### Computed bulk modulus and shear modulus of crystals of space group P-4m2

For 10 crystals of space group P-4m2, bulk modulus and shear modulus were computed with PBEsol, using VASP, and are collected below.

```json
[
  {"crystal": "TaNbRu2Sb2", "bulk modulus (GPa)": 190.45, "shear modulus (GPa)": 73.6},
  {"crystal": "MnBeSe2", "bulk modulus (GPa)": 65.93, "shear modulus (GPa)": 23.4},
  {"crystal": "Pd2NCl", "bulk modulus (GPa)": 123.88, "shear modulus (GPa)": 24.5},
  {"crystal": "SiSnC2", "bulk modulus (GPa)": 174.59, "shear modulus (GPa)": 122.2},
  {"crystal": "HfSiC2", "bulk modulus (GPa)": 176.27, "shear modulus (GPa)": 37.9},
  {"crystal": "TlCuSe2", "bulk modulus (GPa)": 56.31, "shear modulus (GPa)": 18.6},
  {"crystal": "Ga2PN", "bulk modulus (GPa)": 118.13, "shear modulus (GPa)": 66.2},
  {"crystal": "Co2NCl", "bulk modulus (GPa)": 130.61, "shear modulus (GPa)": 31.1},
  {"crystal": "Lu2O3", "bulk modulus (GPa)": 124.39, "shear modulus (GPa)": 48.8},
  {"crystal": "Al2BiAs", "bulk modulus (GPa)": 55.57, "shear modulus (GPa)": 29.8}
]
```

As a rule, though with exceptions, the bulk modulus is higher in crystals whose shear modulus is higher. Not every pair follows the tendency. The shear modulus of Ga2PN is higher than that of Co2NCl (66.2 GPa versus 31.1 GPa), while its bulk modulus of 118.13 GPa is lower than the 130.61 GPa of Co2NCl. The highest bulk modulus in the table belongs to TaNbRu2Sb2 (190.45 GPa), the lowest bulk modulus to Al2BiAs (55.57 GPa).